Below are 13 crystals that contain ruthenium with their mean nearest-neighbour distance and density, calculated with SevenNet-l3i5 using SevenNet.

| crystal | structure | mean nearest-neighbour distance (Å) | density (g/cm³) |
|---|---|---|---|
| Ru2MoB4 | Immm | 2.0178 | 8.584 |
| IrRu3 | P6_3/mmc | 2.6800 | 14.599 |
| IrRu | CsCl type | 2.6491 | 17.015 |
| SrCaScRuO6 | R3 | 2.0821 | 4.811 |
| Mn3Fe2RuAs3 | Amm2 | 2.4234 | 8.185 |
| KLaNbRuO6 | F-43m | 2.1719 | 5.981 |
| Ru2Si3 | P-4c2 | 2.3440 | 6.786 |
| CaRuO3 | I4/mcm | 2.0802 | 5.326 |
| Co4NiRu3 | Amm2 | 2.4916 | 10.405 |
| Pt2Ru3 | I4/mmm | 2.7113 | 15.628 |
| NiRu | R-3m | 2.5800 | 10.468 |
| Co7Ru | Im-3m | 2.4348 | 9.595 |
| RuGe | CsCl type | 2.6282 | 10.319 |

Of all entries, Pt2Ru3 has the largest mean nearest-neighbour distance (2.7113 Å) and Ru2MoB4 the smallest mean nearest-neighbour distance (2.0178 Å). There is a clear tendency here. Where the mean nearest-neighbour distance is larger, the density is usually higher too. Compare KLaNbRuO6 and Ru2MoB4. The mean nearest-neighbour distance is 2.1719 Å for KLaNbRuO6 and 2.0178 Å for Ru2MoB4, so KLaNbRuO6 has the larger mean nearest-neighbour distance. Still, its density of 5.981 g/cm³ is lower than the 8.584 g/cm³ of Ru2MoB4. IrRu and RuGe are almost level in mean nearest-neighbour distance, at 2.6491 Å and 2.6282 Å. In density they are well apart, at 17.015 g/cm³ and 10.319 g/cm³.